For 10 films with (110) faces that contain silicon, I give the mean nearest-neighbour distance, surface energy and work function below. These are calculated values, obtained with r2SCAN as implemented in the unnamed plane-wave code.

```
crystal        crystal structure    film  mean nearest-neighbour distance (Å)  surface energy (J/m²)  work function (eV)
TiNbSi4(110)                F222   4.1 Å                               2.4562                  2.004               4.117
TiRu2Si(110)             Heusler  18.9 Å                               2.5515                  2.694               4.331
LaPt2Si2(110)             P4/nmm   6.4 Å                               2.5628                  1.336               3.894
TiSiGe(110)                 Fdd2   6.4 Å                               2.5594                  1.707               4.285
HfTiSi4(110)                F222   8.4 Å                               2.5133                  2.204               4.099
NiSi2(110)              fluorite   9.6 Å                               2.2986                  1.281               4.824
TiFe2Si(110)             Heusler   9.9 Å                               2.4017                  3.029               4.403
BaSrSi4(110)              C222_1   6.7 Å                               2.6322                  0.907               3.316
RuSi(110)              CsCl type  10.3 Å                               2.4710                  1.700               4.939
MoSi2(110)                I4/mmm   6.8 Å                               2.5471                  2.277               4.171
```

The largest work function in the table belongs to RuSi(110), at 4.939 eV, and the smallest to BaSrSi4(110), at 3.316 eV. On the whole, a larger mean nearest-neighbour distance mostly comes with a smaller work function here. I note an exception in TiRu2Si(110) and TiNbSi4(110). The mean nearest-neighbour distance is 2.5515 Å for TiRu2Si(110) and 2.4562 Å for TiNbSi4(110), and the work function is 4.331 eV and 4.117 eV, so the work function of TiRu2Si(110) is larger. TiSiGe(110) compared with HfTiSi4(110) is a further case. Its mean nearest-neighbour distance is larger (2.5594 Å vs. 2.5133 Å), and its work function is nevertheless larger (4.285 eV vs. 4.099 eV).